### The distance to the site's neighbours and change in volume per atom of point defects in crystals that contain selenium

For 16 point defects in crystals that contain selenium, the distance to the site's neighbours and change in volume per atom were calculated with PBE in VASP. The values are collected in the following table.

```
crystal     crystal structure                                           defect  mean distance to neighbours (Å)  change in volume (%)
Ge2SnTeSe2               P3m1                                            25% P                           2.7830                −4.854
NiAsSe                  P2_13                       Ge-doped, cell of 24 atoms                           2.4645                −0.186
CdPd5Se                P4/mmm                                            5% Pt                           2.8295                 0.051
Ga2CdSe4                   C2  25% Si, +1.5% biaxial strain in the (110) plane                           2.3825                 0.508
Zn3CdSe2S2               P3m1                                            25% P                           2.4541                −1.867
ZnCd2TeSe2               P3m1                                         12.5% Bi                           2.8654                 2.305
ZnHgSe2                  P3m1                       Ga-doped, cell of 32 atoms                           2.5563                 1.126
Li4SeS                   R-3m                        N-doped, cell of 24 atoms                           2.2835                −5.024
Mg3SeO2                 P-3m1                        N-doped, cell of 24 atoms                           2.1598                −1.091
ZnCdSe2                  P3m1                                         6.25% As                           2.4638                −0.171
Sn2SeS                   R-3m                       Br-doped, cell of 28 atoms                           3.1998                 3.456
Cd8Te3Se4S               P3m1                                         12.5% Au                           2.6737                −1.874
InCuSe2                   R3m                                          7.14% I                           3.0223                 2.739
GeSnTeSe                  R3m                                           25% Br                           3.1181                 2.697
PdSe2                    Pa-3                       Bi-doped, cell of 24 atoms                           2.7424                 1.662
NbTl3Se4                I-43m                       Mo-doped, cell of 32 atoms                           2.3754                −0.488
```

With 3.1998 Å, the distance to the site's neighbours of Br-doped Sn2SeS is the largest in the table. That of N-doped Mg3SeO2, 2.1598 Å, is the smallest. The change in volume per atom and the distance to the site's neighbours tend to rise together: where the change in volume per atom is larger, the distance to the site's neighbours is mostly larger too. Ga2CdSe4 with 25% Si and Ge2SnTeSe2 with 25% P run against this tendency. Ga2CdSe4 with 25% Si has the larger change in volume per atom of the two (0.508 % and −4.854 %), while its distance to the site's neighbours is smaller (2.3825 Å and 2.7830 Å). The mean distance to the site's neighbours is 3.0336 Å among the 3 crystals that contain tin and 2.5595 Å among the others.